Crystals of space group Fm-3m compared by mean nearest-neighbour distance, formation energy and density

This table covers 15 crystals of space group Fm-3m. Its columns give the mean nearest-neighbour distance, formation energy and density, computed with LDA using VASP. The mean atomic mass needs no calculation of this kind. You can read it off the formula.

```
crystal	mean nearest-neighbour distance (Å)	formation energy (eV/atom)	mean atomic mass (u)	density (g/cm³)
Sr2ZrPdO6	2.123	-2.800	47	6.221
Mn6ZnGaN2	1.999	-0.441	49	8.128
La2TiRuO6	2.079	-3.130	52	7.439
Sr2GePbO6	2.095	-2.316	55	7.156
Sr2HfSnO6	2.192	-3.220	57	7.111
Ba2SbPS6	2.533	-1.006	62	4.573
La2TiBiO6	2.146	-2.754	63	7.439
Sr2HfPbO6	2.207	-2.884	66	7.786
Ba2SbAsS6	2.625	-0.983	66	4.667
InCu7	2.578	0.043	70	9.584
GaIn3	3.108	0.068	104	7.439
In3Ge	3.108	0.108	104	7.489
TaW3	2.741	-0.098	183	19.180
InPt7	2.783	-0.190	185	20.165
AuPt7	2.771	0.025	195	21.554
```

Put the mean nearest-neighbour distance next to the formation energy. Where the mean nearest-neighbour distance is larger, the formation energy is mostly higher as well. Compare Sr2HfPbO6 with Mn6ZnGaN2. The mean nearest-neighbour distance is 2.207 Å for Sr2HfPbO6 and 1.999 Å for Mn6ZnGaN2. The formation energy is −2.884 eV/atom for Sr2HfPbO6 and −0.441 eV/atom for Mn6ZnGaN2. So here the trend breaks, since the formation energy of Sr2HfPbO6 is lower. Here is another exception. Sr2HfSnO6 has the larger mean nearest-neighbour distance, 2.192 Å against 2.095 Å for Sr2GePbO6. Still, its formation energy is lower: −3.220 eV/atom against −2.316 eV/atom. In the table, In3Ge has the highest formation energy. That value is 0.108 eV/atom. At the other end sits Sr2HfSnO6, with −3.220 eV/atom.